## A look at ionisation energy and minimum direct gap in films that contain tantalum

Calculations with PBEsol, run in SIESTA, supplied the ionisation energy and minimum direct gap of the 10 films that contain tantalum collected in the table below.

```
crystal           crystal structure    film  ionisation energy (eV)  minimum direct gap (eV)
TaAgS3(001)                    Pnma   6.1 Å                   5.729                    0.486
Li2TaNbO6(010)                 Amm2   9.8 Å                   7.502                    2.995
YTaO4(010)                     P2/c   5.4 Å                   7.590                    4.617
LaTaO4(010)                    C2/c  11.4 Å                   6.618                    3.803
Ta2O5(010)                     Pmmn   6.5 Å                   5.386                    2.837
Na2TaNbO6(11-20)                R-3  11.0 Å                   6.296                    2.753
TaSeN(010)                   P2_1/c   5.7 Å                   6.009                    0.489
TaCuS3(001)                    Pnma   5.8 Å                   5.550                    0.413
NaTaO3(001)                    Pnma  10.9 Å                   6.202                    2.846
MgTa2O6(100)               P4_2/mnm   4.7 Å                   7.988                    3.348
```

Broadly speaking, a higher ionisation energy goes hand in hand with a larger minimum direct gap in this table. The trend does not always hold. TaAgS3(001) has a higher ionisation energy than Ta2O5(010) (5.729 eV against 5.386 eV), yet its minimum direct gap is smaller: 0.486 eV compared with 2.837 eV. The 7 crystals in the table that contain oxygen have a mean minimum direct gap of 3.314 eV, compared with 0.463 eV for the rest. The largest minimum direct gap in the table belongs to YTaO4(010), at 4.617 eV, while TaCuS3(001) sits at the other end with 0.413 eV.